The table below lists the density, volume per atom and band gap of 9 crystals with the antifluorite structure, calculated with PBE+D3 in CP2K 2026.2. Keep in mind that the mean atomic mass comes straight from the formula, not from the calculations.

| crystal | density (g/cm³) | volume per atom (Å³) | band gap (eV) | mean atomic mass (u) |
|---|---|---|---|---|
| Al2Au | 7.800 | 17.81 | 0.0 | 83.64 |
| Ga2Au | 9.806 | 18.99 | 0.0 | 112.14 |
| Zn2Au | 9.997 | 18.15 | 0.0 | 109.24 |
| Ag2S | 7.032 | 19.50 | 0.0 | 82.60 |
| Na2Se | 2.642 | 26.18 | 2.0 | 41.65 |
| Li2Te | 3.555 | 22.03 | 2.8 | 47.16 |
| Li2Se | 3.018 | 17.03 | 3.2 | 30.95 |
| Li2S | 1.729 | 14.71 | 3.7 | 15.31 |
| Li2O | 2.076 | 7.97 | 5.3 | 9.96 |

In the series Li2O 5.3 eV, Li2S 3.7 eV, Li2Se 3.2 eV, Li2Te 2.8 eV, only one element changes, moving down its group, and the band gap goes down at every step. The band gap mostly falls as the mean atomic mass rises.

Li2Te does not fit this tendency. Its mean atomic mass is higher than that of Na2Se (47.16 u against 41.65 u), yet its band gap is larger (2.8 eV against 2.0 eV). Averaged over the 4 crystals that contain lithium, the band gap is 3.8 eV. For the rest it is 0.4 eV.